Substitution energy and maximum gap near the Fermi level across tin-doped crystals

For each of 12 tin-doped crystals, the table shows the substitution energy and maximum gap near the Fermi level. These are calculated values (PBE, CP2K).

```json
[
  {"crystal": "ScGaN2", "crystal structure": "R-3m", "defect": "Sn-doped, cell of 28 atoms", "substitution energy (eV)": 2.307, "max. gap near the Fermi level (eV)": 1.644},
  {"crystal": "Ge3N4", "crystal structure": "I-43d", "defect": "Sn-doped, cell of 28 atoms", "substitution energy (eV)": 1.159, "max. gap near the Fermi level (eV)": 1.291},
  {"crystal": "YScInN3", "crystal structure": "Imm2", "defect": "Sn-doped, cell of 30 atoms", "substitution energy (eV)": 1.161, "max. gap near the Fermi level (eV)": 1.161},
  {"crystal": "Al2InAsP2", "crystal structure": "Imm2", "defect": "Sn-doped, cell of 30 atoms", "substitution energy (eV)": 1.185, "max. gap near the Fermi level (eV)": 1.020},
  {"crystal": "Al3SbAs2", "crystal structure": "I-4m2", "defect": "Sn-doped, cell of 30 atoms", "substitution energy (eV)": 1.393, "max. gap near the Fermi level (eV)": 0.872},
  {"crystal": "NbZn2BiN4", "crystal structure": "Pm", "defect": "Sn-doped, −0.75% biaxial strain in the (010) plane, cell of 32 atoms", "substitution energy (eV)": -0.588, "max. gap near the Fermi level (eV)": 0.838},
  {"crystal": "In2O3", "crystal structure": "Ia-3", "defect": "Sn-doped, cell of 40 atoms", "substitution energy (eV)": 0.291, "max. gap near the Fermi level (eV)": 0.732},
  {"crystal": "Al5As3P2", "crystal structure": "R3m", "defect": "Sn-doped, cell of 30 atoms", "substitution energy (eV)": 2.475, "max. gap near the Fermi level (eV)": 0.640},
  {"crystal": "AlAgSe2", "crystal structure": "I-42d", "defect": "Sn-doped, cell of 32 atoms", "substitution energy (eV)": 2.013, "max. gap near the Fermi level (eV)": 0.524},
  {"crystal": "Al5GaAs6", "crystal structure": "Pmm2", "defect": "Sn-doped, cell of 24 atoms", "substitution energy (eV)": 1.969, "max. gap near the Fermi level (eV)": 0.469},
  {"crystal": "Zn2CdO3", "crystal structure": "P3m1", "defect": "Sn-doped, cell of 24 atoms", "substitution energy (eV)": 0.005, "max. gap near the Fermi level (eV)": 0.362},
  {"crystal": "Mg2Ge", "crystal structure": "antifluorite", "defect": "Sn-doped, cell of 48 atoms", "substitution energy (eV)": 0.438, "max. gap near the Fermi level (eV)": 0.357}
]
```

In this set, the maximum gap near the Fermi level and the substitution energy seem to vary independently of each other. The substitution energy is highest for Sn-doped Al5As3P2 (2.475 eV) and lowest for Sn-doped NbZn2BiN4 (-0.588 eV).